### Table of density of states near the Fermi level, mean nearest-neighbour distance and density for crystals of space group R-3m

This table covers density of states near the Fermi level, mean nearest-neighbour distance and density for 11 crystals of space group R-3m. The numbers come from calculations. They were run in VASP 6.6.1 with optB88-vdW. The atomic mass column needs no calculation. The formula fixes it.

| crystal | DOS within 0.2 eV of the Fermi level (states/eV per atom) | mean atomic mass (u) | mean nearest-neighbour distance (Å) | density (g/cm³) |
|---|---|---|---|---|
| ScGaSb2 | 0.7 | 89.5 | 2.946 | 5.844 |
| Li3In2 | 0.2 | 50.1 | 2.846 | 4.357 |
| ScGaAs2 | 0.5 | 66.1 | 2.726 | 5.354 |
| Li3Ga2 | 0.2 | 32.1 | 2.664 | 3.508 |
| ScGaP2 | 0.3 | 44.2 | 2.616 | 4.012 |
| FeCo | 1.2 | 57.4 | 2.503 | 8.484 |
| Ca2N | 0.3 | 31.4 | 2.418 | 2.225 |
| ZrHfC2 | 0.1 | 73.4 | 2.334 | 9.518 |
| FeCoSi4 | 0.6 | 37.9 | 2.332 | 4.827 |
| Hf2CN | 0.2 | 95.7 | 2.291 | 13.127 |
| HfTaC2 | 0.3 | 95.9 | 2.265 | 13.454 |

FeCo has the highest density of states near the Fermi level in the table, at 1.2 states/eV per atom. ZrHfC2 has the lowest, at 0.1 states/eV per atom. Sort the crystals by mean nearest-neighbour distance. The density of states near the Fermi level then shows no clear order. The mean density of states near the Fermi level is 0.2 states/eV per atom for the 3 crystals that contain carbon. It is 0.5 states/eV per atom for the remaining ones. The mean nearest-neighbour distance of ZrHfC2 is 2.334 Å. The mean nearest-neighbour distance of FeCoSi4 is 2.332 Å, nearly the same. The density of states near the Fermi level is 0.1 states/eV per atom for ZrHfC2 and 0.6 states/eV per atom for FeCoSi4.